### Effective hole mass and band gap of crystals of space group Imm2

The effective hole mass and band gap shown here for 9 crystals of space group Imm2 were obtained by calculation, with PBE+D3(BJ) as the method and GPAW 26.7.0 as the program. For the structures themselves we relied on a previous relaxation with PBEsol. The mean atomic mass comes straight from the formula and is not an outcome of the calculations.

| crystal | mean atomic mass (u) | hole mass (mₑ) | band gap (eV) |
|---|---|---|---|
| Mg2SiH2O5 | 16 | 5.159 | 4.5 |
| AlGa2AsP2 | 51 | 0.224 | 1.5 |
| AlGaInP3 | 51 | 0.243 | 1.5 |
| Al3AsP2 | 36 | 0.360 | 1.5 |
| Ga3AsP2 | 58 | 0.198 | 1.4 |
| Al5AsP4 | 33 | 0.444 | 1.4 |
| GaIn4P5 | 68 | 0.152 | 0.8 |
| Ga2InAsP2 | 65 | 0.148 | 0.8 |
| In3AsP2 | 80 | 0.072 | 0.3 |

The effective hole mass spans from 0.072 mₑ for In3AsP2 up to 5.159 mₑ for Mg2SiH2O5. On the whole, crystals with a higher mean atomic mass have a smaller effective hole mass, though there are exceptions.

One exception is GaIn4P5 compared with Ga2InAsP2. Although the mean atomic mass of GaIn4P5 is higher, at 68 u against 65 u, its effective hole mass of 0.152 mₑ is larger than the 0.148 mₑ of Ga2InAsP2. Among the crystals, 6 contain arsenic. Their mean effective hole mass is 0.241 mₑ, whereas that of the others is 1.851 mₑ. The series Al3AsP2 0.360 mₑ, Ga3AsP2 0.198 mₑ, In3AsP2 0.072 mₑ replaces one element by the next one down its group, and the effective hole mass drops at every step. With PBE+D3(BJ), the calculated band gaps tend to come out smaller than the measured values.